Computed change in volume per atom, distance to the site's neighbours and density of states near the Fermi level for point defects in crystals that contain titanium

This table holds change in volume per atom, distance to the site's neighbours and density of states near the Fermi level for 12 point defects in crystals that contain titanium. The calculations used PBEsol as implemented in VASP 6.6.1.

```
crystal,crystal structure,defect,change in volume (%),mean distance to neighbours (Å),DOS within 0.4 eV of the Fermi level (states/eV per atom)
ZrTi2CN2,I4mm,"B-doped, cell of 30 atoms",1.311,2.24,0.33
TiSi2,Fddd,"Nb-doped, cell of 36 atoms",0.376,2.68,0.33
HfTi7N8,C2/m,12.5% O,0.331,2.21,0.41
TiSb2,I4/mcm,"Ge-doped, cell of 24 atoms",-1.286,2.84,0.42
Ti3NbSi8,Amm2,12.5% As,2.570,2.63,0.43
Ti2NbN3,I4/mmm,"Bi-doped, cell of 30 atoms",4.316,2.29,0.44
TiMoN2,P3m1,"Sb-doped, cell of 32 atoms",2.495,2.29,0.47
Ti4C3,C2/m,"6.25% Pb, +3% biaxial strain in the (10-10) plane",2.443,2.30,0.53
TiSi,Cmmm,"In-doped, +0.8% biaxial strain in the (010) plane, cell of 32 atoms",1.598,2.81,0.61
Ti3NbSi2Ge2,Pmmm,25% Al,-0.759,2.79,0.62
TiH,rock salt,"Fe-doped, cell of 32 atoms",-2.529,1.98,0.79
TiTaRu2,P4/mmm,"Nb-doped, cell of 32 atoms",0.629,2.66,0.93
```

There is no clear trend between change in volume per atom and density of states near the Fermi level among these crystals. The mean density of states near the Fermi level is 0.41 states/eV per atom for the 4 crystals that contain nitrogen and 0.58 states/eV per atom for the rest.